# Table of density of states near the Fermi level, bulk modulus and mean nearest-neighbour distance for crystals that contain antimony

Listed are 8 crystals that contain antimony. For each, density of states near the Fermi level, bulk modulus and mean nearest-neighbour distance were calculated with PBEsol, using Quantum ESPRESSO 7.5.

```
crystal	DOS within 0.2 eV of the Fermi level (states/eV per atom)	bulk modulus (GPa)	mean nearest-neighbour distance (Å)
Pb2SbF (P4/mmm)	0.30	48.69	2.71
CaYSbS (P4/mmm)	0.05	61.00	2.95
AlSb (rock salt)	0.55	68.05	2.85
CdAgSb (half-Heusler)	0.32	73.85	2.83
ZnAgSb (half-Heusler)	0.30	78.77	2.75
Ti3Sb (Pm-3n)	1.63	130.35	2.65
TiFeSb (half-Heusler)	1.14	135.63	2.54
Nb3Sb (Pm-3n)	0.58	187.68	2.70
```

The data show a general tendency for mean nearest-neighbour distance to fall as density of states near the Fermi level rises. One exception: density of states near the Fermi level is 0.55 states/eV per atom for AlSb and 0.30 states/eV per atom for Pb2SbF, while mean nearest-neighbour distance is 2.85 Å for AlSb and 2.71 Å for Pb2SbF, so the mean nearest-neighbour distance of AlSb is larger despite its higher density of states near the Fermi level. The largest value of density of states near the Fermi level belongs to Ti3Sb (1.63 states/eV per atom), the smallest to CaYSbS (0.05 states/eV per atom).